Crystals that contain cobalt: calculated degree of spin polarisation near the Fermi level and maximum atomic spin moment

We used SIESTA with AM05 to calculate the degree of spin polarisation near the Fermi level and maximum atomic spin moment of 9 crystals that contain cobalt, and the table summarizes what came out. The crystal structures had been relaxed beforehand with PBEsol.

| crystal | structure | degree of spin polarisation (%) | max. spin moment of an atom (μB) |
|---|---|---|---|
| Co3Rh3W2 | Amm2 | 1 | 0.3 |
| KScCo2O6 | P4/mmm | 3 | 0.9 |
| NbCo4W | F-43m | 5 | 0.1 |
| VCo2Si | Heusler | 6 | 0.9 |
| Ti3Co2Cu2 | I4/mmm | 30 | 0.4 |
| FeCo3 | C2/c | 49 | 2.4 |
| Fe3Co4Pt | P4/mmm | 58 | 2.7 |
| Co3NiPt | P3m1 | 65 | 1.8 |
| Co5Pd | P4/mmm | 72 | 1.7 |

The degree of spin polarisation near the Fermi level and the maximum atomic spin moment broadly rise together: a higher degree of spin polarisation near the Fermi level usually comes with a larger maximum atomic spin moment. Co5Pd and FeCo3 run against this tendency. Although the degree of spin polarisation near the Fermi level of Co5Pd is higher, 72 % as against 49 %, its maximum atomic spin moment (1.7 μB) is smaller than that of FeCo3 (2.4 μB).